Calculated formation energy, mean nearest-neighbour distance and band gap of crystals of space group R3

Below are the calculated formation energy, mean nearest-neighbour distance and band gap of 7 crystals of space group R3. All values come from r2SCAN calculations in VASP.

| crystal | formation energy (eV/atom) | mean nearest-neighbour distance (Å) | band gap (eV) |
|---|---|---|---|
| Si5Ge2PbC4 | 0.319 | 2.0228 | 0.3 |
| Mg2Ge2N3Cl3 | -0.795 | 2.0983 | 2.2 |
| Co4Se5S3 | -0.291 | 2.3321 | 0.0 |
| Co3PdSi3Ge | -0.289 | 2.3404 | 0.0 |
| Ni3RuSi3Ge | -0.407 | 2.3772 | 0.0 |
| Ru4Si3Pb | -0.218 | 2.4433 | 0.0 |
| TiAl9Ni2Pt3 | -0.689 | 2.4873 | 0.0 |

The highest formation energy belongs to Si5Ge2PbC4 (0.319 eV/atom). The lowest belongs to Mg2Ge2N3Cl3 (-0.795 eV/atom). No clear link between the mean nearest-neighbour distance and the formation energy is apparent in these data.